## A table of electron affinity, minimum direct gap and ionisation energy for sheets that contain sulfur

The electron affinity, minimum direct gap and ionisation energy given below for 7 sheets that contain sulfur come from calculations with vdW-DF-cx in VASP 6.6.1. The geometries used here come from earlier relaxations with PBE+D3(BJ).

| crystal | form | electron affinity (eV) | minimum direct gap (eV) | ionisation energy (eV) |
|---|---|---|---|---|
| GaS | parallel, S over Ga | 4.00 | 2.1 | 6.059 |
| Cu2WS4 | 3 layers | 4.34 | 1.6 | 5.787 |
| Mo2Se3S | 2 layers | 4.36 | 1.3 | 5.511 |
| MoS2 | 4 layers | 4.47 | 1.7 | 5.365 |
| In2SeS | 4 layers | 4.86 | 0.8 | 5.664 |
| ZrHf2S6 | 2 layers | 5.38 | 1.1 | 6.415 |
| In2S3 | single layer | 5.91 | 1.2 | 6.932 |

In2S3 stands out with the largest electron affinity, 5.91 eV, whereas the smallest value, 4.00 eV, is found for GaS. On the whole, crystals with a larger electron affinity tend to have a smaller minimum direct gap, although the trend is not without exceptions. A counterexample is In2S3, whose electron affinity (5.91 eV) is larger than that of In2SeS (4.86 eV) but whose minimum direct gap (1.2 eV) is larger than the value for In2SeS (0.8 eV).